Films with (001) faces: surface energy and mean nearest-neighbour distance

This table lists the surface energy and mean nearest-neighbour distance of 10 films with (001) faces. All values were calculated with MACE-MPA-0 in MACE 0.3.16.

| crystal | crystal structure | film | surface energy (J/m²) | mean nearest-neighbour distance (Å) |
|---|---|---|---|---|
| MgGeO3(001) | C2/c | 5.1 Å | 1.1 | 1.802 |
| Li2CrO3(001) | C2/c | 7.0 Å | 1.2 | 1.827 |
| HfO2(001) | P2_1/c | 13.1 Å | 1.2 | 2.023 |
| InN(001) | rock salt | 4.7 Å | 0.7 | 2.313 |
| FeGe(001) | P2_13 | 9.3 Å | 1.4 | 2.397 |
| AlNi(001) | P2_13 | 9.3 Å | 1.8 | 2.416 |
| PdAs2(001) | Pa-3 | 12.0 Å | 0.7 | 2.463 |
| Al2Co(001) | P2/m | 19.0 Å | 1.6 | 2.472 |
| TiSi2(001) | Fddd | 4.2 Å | 1.7 | 2.543 |
| Al3Ag(001) | C2/m | 5.0 Å | 0.6 | 2.669 |

The mean nearest-neighbour distance ranges from 1.802 Å for MgGeO3(001) to 2.669 Å for Al3Ag(001). The surface energy and the mean nearest-neighbour distance do not follow each other in any clear way here.